### Mean nearest-neighbour distance and Debye temperature of crystals that contain germanium

For 12 crystals that contain germanium, I ran PBEsol calculations in Quantum ESPRESSO and collected the mean nearest-neighbour distance and Debye temperature in the table below.

```
crystal               mean nearest-neighbour distance (Å)  elastic Debye temperature (K)
Sr3GeSe4 (Pm-3m)                                     3.04                            264
GeTe (R3m)                                           2.83                            254
Mg2Ge (antifluorite)                                 2.75                            434
CaGe2 (CdI2 type)                                    2.69                            297
Mo3Ge (Pm-3n)                                        2.52                            485
Ni3Ge (Cu3Au type)                                   2.49                            487
V4Co4SiGe3 (P-43m)                                   2.34                            525
HfGeO4 (Cmmm)                                        1.94                            566
GeSnO4 (Cmmm)                                        1.93                            602
ZrGeO4 (I4_1/a)                                      1.84                            594
SiGeO4 (Cmmm)                                        1.81                            902
Si3GeO8 (R-3)                                        1.81                           1046
```

There is a tendency for the mean nearest-neighbour distance to be smaller where the Debye temperature is higher. Sr3GeSe4 and GeTe go against this: the Debye temperature of Sr3GeSe4 is higher (264 K against 254 K), yet its mean nearest-neighbour distance is larger (3.04 Å against 2.83 Å). Of all entries, Si3GeO8 has the highest Debye temperature (1046 K), while the Debye temperature of GeTe is lowest (254 K).